**Calculated formation energy and density of crystals of space group Pmm2**

This table contains calculated formation energy and density for 18 crystals of space group Pmm2. Method: PET-OMAD-S. Code: UPET. The mean atomic mass is not a calculated result. It follows from the chemical formula.

```
crystal       formation energy (eV/atom)  mean atomic mass (u)  density (g/cm³)
Zn2Hg2Te2SeS                      −0.328                 112.3            6.835
Si3SnPbC3                          0.312                  55.8            6.192
ZrSi5Ge6                           0.128                  55.6            4.125
ZnAg6Sn                           −0.033                 103.9           10.140
ZrHf2Nb                            0.112                 135.3           10.772
Pt2Ir2WMo3                        −0.334                 155.8           17.550
ZrSi3Ge3C                          0.071                  50.7            4.328
Al5GaAsP5                         −0.515                  36.2            2.892
GaSb3As3P                          0.002                  86.3            6.092
InBAsP                             0.104                  57.9            5.161
Si3Ge4Pb                           0.119                  72.7            5.173
Ta5WN6                            −1.202                  97.7           15.390
YSc3Ga2N6                         −1.330                  37.3            5.526
Al2B2PN3                          −0.696                  18.6            3.233
TaSi3SnC3                          0.295                  52.5            6.054
HfVSiGe                           −0.330                  82.5            8.809
TiTaC2                            −0.218                  63.2            9.607
Al4BiSbP2                         −0.209                  62.6            4.167
```

Of the crystals listed, Si3SnPbC3 has the highest formation energy (0.312 eV/atom) and YSc3Ga2N6 the lowest (−1.330 eV/atom). No clear relation between density and formation energy appears in this table. Crystals that contain nitrogen (3 in the table) average −1.076 eV/atom in formation energy, against −0.055 eV/atom for the others.

Whether each of these crystals can actually be made is not determined by such calculations, and some are known only on paper.